## Results for crystals that contain magnesium: formation energy and effective electron mass

This table collects calculated formation energy and effective electron mass for 8 crystals that contain magnesium. The calculations used AM05 and were carried out in VASP.

```
crystal           formation energy (eV/atom)  electron mass (mₑ)
MgS (rock salt)                      −1.3840                 0.3
MgPbS2 (R-3m)                        −0.8773                 0.3
Mg6TeSeS4 (P3m1)                     −1.1870                 0.2
MgZnSe2 (Fd-3m)                      −0.7805                 0.2
Na2Mg2CS (P4mm)                      −0.1539                 0.2
Mg2Ag2CS (P4mm)                       0.1810                 0.1
MgCd2Se2S (Imm2)                     −0.8018                 0.1
SrMgSe2 (P4/mmm)                     −1.4742                 0.1
```

In this set, the formation energy does not follow the effective electron mass in any clear way. The formation energy ranges from −1.4742 eV/atom for SrMgSe2 to 0.1810 eV/atom for Mg2Ag2CS.